Crystals of space group R3 that contain oxygen: band gap and mean nearest-neighbour distance

Listed: band gap and mean nearest-neighbour distance of 15 crystals of space group R3 that contain oxygen, computed with optB88-vdW in SIESTA. No calculation was needed for the mean atomic mass, which follows directly from the formula.

```
crystal	band gap (eV)	mean atomic mass (u)	mean nearest-neighbour distance (Å)
BaScAlB2O7	4.43	28.57	1.59
MgZn5O6	1.34	37.27	1.99
Sc2GaInO6	2.95	37.04	2.04
Ti2AgSbO6	2.19	42.14	2.00
V2AgSbO6	0.00	42.75	1.96
Li2NbBiO6	1.06	41.18	2.05
ScGaIn2O6	2.13	44.03	2.05
GaIn3O6	1.01	51.02	2.08
Sc2TiGeO6	1.99	30.64	2.01
La3ScO6	3.96	55.77	2.22
ScIn3O6	1.85	48.54	2.13
Sc3GaO6	4.22	30.06	2.02
Li2TaVO6	2.40	34.18	1.87
La2ScInO6	4.02	53.36	2.16
Zn2SiSnO6	1.71	37.35	1.89
```

A larger mean nearest-neighbour distance mostly goes with a higher mean atomic mass here. The trend is not followed by Sc2GaInO6 and V2AgSbO6. The mean nearest-neighbour distance of Sc2GaInO6 is larger (2.04 Å, against 1.96 Å for V2AgSbO6), while the mean atomic mass of Sc2GaInO6, at 37.04 u, is lower than the 42.75 u of V2AgSbO6. One more exception concerns Sc3GaO6 and Zn2SiSnO6. The mean nearest-neighbour distance is larger for Sc3GaO6 (2.02 Å) than for Zn2SiSnO6 (1.89 Å), while the mean atomic mass of Sc3GaO6 (30.06 u) is lower than that of Zn2SiSnO6 (37.35 u). Similar mean nearest-neighbour distance does not imply similar mean atomic mass, as shown by Ti2AgSbO6 (2.00 Å, 42.14 u) and Sc2TiGeO6 (2.01 Å, 30.64 u). The mean nearest-neighbour distance ranges from 1.59 Å for BaScAlB2O7 to 2.22 Å for La3ScO6.